Calculated minimum direct gaps of crystals that contain oxygen

The following table covers 16 crystals that contain oxygen. The minimum direct gaps given there were calculated in SIESTA with PBEsol. All structures had first been relaxed with HSE06, and the calculations were made on those. The mean atomic mass in the table is not a result of the calculations. It follows directly from the formula.

```
crystal     structure  minimum direct gap (eV)  mean atomic mass (u)
Sc2Ge2O7         C2/m                      4.4                    32
ZrTi2GeO8        Cmmm                      1.8                    32
KNbO3            P4mm                      2.4                    36
SrNiO2           Cmcm                      0.4                    45
NbInO4           P2/c                      3.3                    45
BaSrScNbO6         R3                      2.8                    46
HfTiO4         I4_1md                      2.5                    48
BaSrScSbO6         R3                      3.6                    49
BaMoO4         I4_1/a                      4.1                    50
BaCaSnO4       Cmc2_1                      2.7                    51
BiVO4        I4_1/amd                      2.7                    54
WO3              Pbcn                      1.4                    58
HfO2         P4_2/nmc                      4.7                    70
HfO2           Pca2_1                      4.5                    70
ScTaPb2O6      P2_1/c                      2.5                    74
YBiSeO2          Cmcm                      1.9                    82
```

The minimum direct gap ranges from 0.4 eV for SrNiO2 to 4.7 eV for HfO2 (P4_2/nmc). In this table, the mean atomic mass and the minimum direct gap do not appear to be related in any clear way. Of the crystals in the table, 3 contain hafnium. Their mean minimum direct gap is 3.9 eV, while that of the others is 2.6 eV.